## Table of minimum direct gap, density and mean nearest-neighbour distance for crystals of space group P6_3/mmc

My calculations with PBEsol+U in VASP 6.6.1 gave the minimum direct gap, density and mean nearest-neighbour distance of the 6 crystals of space group P6_3/mmc shown in the table. The mean atomic mass follows from the formula of each crystal and was not obtained from the calculations.

```
crystal  minimum direct gap (eV)  density (g/cm³)  mean atomic mass (u)  mean nearest-neighbour distance (Å)
PbS                         1.29             6.33                119.63                                2.855
MgMoN2                      1.64             6.44                 37.07                                2.118
YCuO2                       3.40             5.12                 46.11                                1.909
InCuO2                      1.23             6.41                 52.59                                1.906
GaCuO2                      2.29             6.29                 41.32                                1.871
AlCuO2                      3.30             5.15                 30.63                                1.855
```

As far as I can see, the minimum direct gap tends to be smaller where the density is higher, with some exceptions. For MgMoN2 and PbS, the relation is reversed. The density of MgMoN2 is higher (6.44 g/cm³ against 6.33 g/cm³), but its minimum direct gap is larger (1.64 eV against 1.29 eV).

I found that PbS and GaCuO2 are very close in density, with 6.33 g/cm³ and 6.29 g/cm³, while the minimum direct gap is 1.29 eV for the first and 2.29 eV for the second. I found the largest minimum direct gap for YCuO2, at 3.40 eV, while the smallest belongs to InCuO2, at 1.23 eV.